This exercise uses calculated data for 19 crystals that contain phosphorus. The table gives minimum direct gaps, obtained with HSE06 in VASP 6.6.1. Before these calculations, all structures had been relaxed with PBEsol. The mean atomic mass is not a calculated result. It follows directly from the chemical formula.

| crystal | minimum direct gap (eV) | mean atomic mass (u) |
|---|---|---|
| B3P2N (Imm2) | 1.855 | 18.06 |
| P2O5 (Fdd2) | 7.391 | 20.28 |
| InB3P4 (P-43m) | 0.531 | 33.89 |
| SiGe5P8 (Pm) | 0.297 | 45.64 |
| Na6BiP (R-3m) | 0.507 | 47.24 |
| BiPO4 (I4_1/a) | 5.082 | 50.66 |
| AlInP2 (P-4m2) | 2.541 | 50.94 |
| PdP2 (C2/c) | 1.312 | 56.12 |
| AlIn2P3 (I-4m2) | 2.185 | 58.26 |
| Ga2AsP (I-42d) | 2.132 | 61.34 |
| GaInP2 (P-4m2) | 1.869 | 61.62 |
| GaIn2P3 (Imm2) | 1.793 | 65.38 |
| Ga3SbP2 (I-4m2) | 1.278 | 65.48 |
| Ga2In2AsP3 (R3m) | 0.962 | 67.12 |
| In3P2N (I-4m2) | 0.337 | 70.07 |
| Al2Ga2Sb3P (P-4m2) | 1.384 | 73.71 |
| In3SbP2 (Imm2) | 0.763 | 88.03 |
| Au5PS4Cl2 (Cm) | 2.417 | 101.25 |
| BiP (R3m) | 0.442 | 119.98 |

For P2O5 the minimum direct gap is 7.391 eV, the largest value in the table. For SiGe5P8 it is 0.297 eV, the smallest value. Plotting the mean atomic mass against the minimum direct gap would give a scattered picture. In this table the two show no clear connection.